**Results table: surface energy and mean nearest-neighbour distance of films that contain silicon**

Below are 7 films that contain silicon with their surface energy and mean nearest-neighbour distance, as calculated using MACE with MACE-MPA-0.

| crystal | crystal structure | film | surface energy (J/m²) | mean nearest-neighbour distance (Å) |
|---|---|---|---|---|
| Si2GeC(11-20) | R3m | 10.1 Å | 0.620 | 2.0165 |
| GeSiC2(110) | P4/mmm | 4.2 Å | 0.358 | 2.0209 |
| ThFe2Si2(100) | I4/mmm | 4.0 Å | 1.826 | 2.3319 |
| Hf2Si(100) | I4/mcm | 9.7 Å | 2.460 | 2.7107 |
| Fe2SiGe(010) | Pmn2_1 | 16.5 Å | 1.874 | 2.3407 |
| NiPdSi2(010) | Pmn2_1 | 5.4 Å | 1.538 | 2.3398 |
| SiGeO4(100) | P-42_1m | 8.6 Å | 0.954 | 1.7830 |

Crystals with a larger mean nearest-neighbour distance mostly have a higher surface energy as well, though not in every case. Against the tendency, GeSiC2(110) shows a larger mean nearest-neighbour distance than SiGeO4(100) (2.0209 Å vs. 1.7830 Å), while its surface energy is lower (0.358 J/m² vs. 0.954 J/m²).